For 11 crystals of space group Ima2 that contain oxygen, the table gives the minimum direct gap and volume per atom. The values come from calculations with PBEsol, carried out in VASP. The mean atomic mass in the table comes from the chemical formula, not from the calculations. Such calculations cannot establish that all of these crystals can be made. Some of them have only been described on paper.

| crystal | minimum direct gap (eV) | mean atomic mass (u) | volume per atom (Å³) |
|---|---|---|---|
| SiO2 | 5.944 | 20 | 18.21 |
| GaBSO2 | 2.217 | 29 | 13.35 |
| ZrSiO4 | 4.530 | 31 | 25.35 |
| GeO2 | 3.783 | 35 | 19.19 |
| Ca2In2O5 | 1.004 | 43 | 14.10 |
| TeSeO4 | 2.853 | 45 | 15.35 |
| MgZn2HgO4 | 0.167 | 52 | 13.72 |
| NbAgSO2 | 1.073 | 53 | 14.97 |
| Sr2In2O5 | 0.982 | 54 | 15.50 |
| Ba2In2O5 | 0.962 | 65 | 16.80 |
| In2Pb2O5 | 1.144 | 80 | 16.05 |

- On the whole, the crystals with the higher mean atomic mass are those with the smaller minimum direct gap.
- The tendency does not hold for In2Pb2O5 and MgZn2HgO4. Although the mean atomic mass is higher for In2Pb2O5, at 80 u compared with 52 u, its minimum direct gap of 1.144 eV is larger than the 0.167 eV of MgZn2HgO4.
- Of all crystals in the table, SiO2 has the largest minimum direct gap, at 5.944 eV. The smallest minimum direct gap belongs to MgZn2HgO4, at 0.167 eV.
- Consider Ca2In2O5 1.004 eV, Sr2In2O5 0.982 eV, Ba2In2O5 0.962 eV. These crystals differ in a single element from one group, and their minimum direct gap drops with every step down the group.
- A mean minimum direct gap of 1.023 eV holds for the 4 crystals that contain indium. The rest have a mean of 2.938 eV.